Computed volume per atom and density: crystals that contain carbon

For 14 crystals that contain carbon, volume per atom and density were calculated with r2SCAN, using GPAW 26.7.0. The mean atomic mass follows directly from the composition and was not calculated.

```
crystal,volume per atom (Å³),mean atomic mass (u),density (g/cm³)
TiNbAlC (P6_3mc),14.150,44.9,5.274
Ti3Al2W3C4 (P3m1),12.349,66.4,8.932
Ta3NbC4 (Pm-3m),11.156,85.5,12.723
V4AsPC2 (P-6m2),11.482,41.7,6.032
Si6Ge3Sn2C (Cm),21.073,53.0,4.175
MgAl2GeC (P3m1),15.458,32.6,3.500
MgSb2C2 (P-3m1),17.896,58.4,5.416
Zr2AlC (P6_3/mmc),17.343,55.4,5.300
Si4GeC3 (P-43m),12.749,27.6,3.598
Si7Sn2C (Cm),20.188,44.6,3.669
Ti3C2 (P6_3/mmc),12.304,33.5,4.525
Ta2CN (P-3m1),10.862,97.0,14.826
HfTaC2 (C2/m),11.757,95.9,13.540
Si5C (P-3m1),17.951,25.4,2.350
```

- Si6Ge3Sn2C has the largest volume per atom in the table, 21.073 Å³, and Ta2CN the smallest, 10.862 Å³.
- Where the density is higher, the volume per atom is usually smaller.
- MgSb2C2 does not fit this trend. Its density is higher than that of Si4GeC3 (5.416 g/cm³ against 3.598 g/cm³), yet its volume per atom is larger (17.896 Å³ against 12.749 Å³).
- MgSb2C2 is denser than Si4GeC3 because its atoms are heavier on average (58.4 u against 27.6 u). This more than offsets its larger volume per atom.
- Split by whether they contain silicon, the crystals give mean volume per atom values of 17.990 Å³ (4 crystals) and 13.476 Å³ (the rest).
- For Si4GeC3 and Si7Sn2C the density is close, 3.598 g/cm³ and 3.669 g/cm³, while the volume per atom is clearly apart, 12.749 Å³ and 20.188 Å³.

These results say nothing about whether every listed crystal can be made, and some have never existed outside of paper.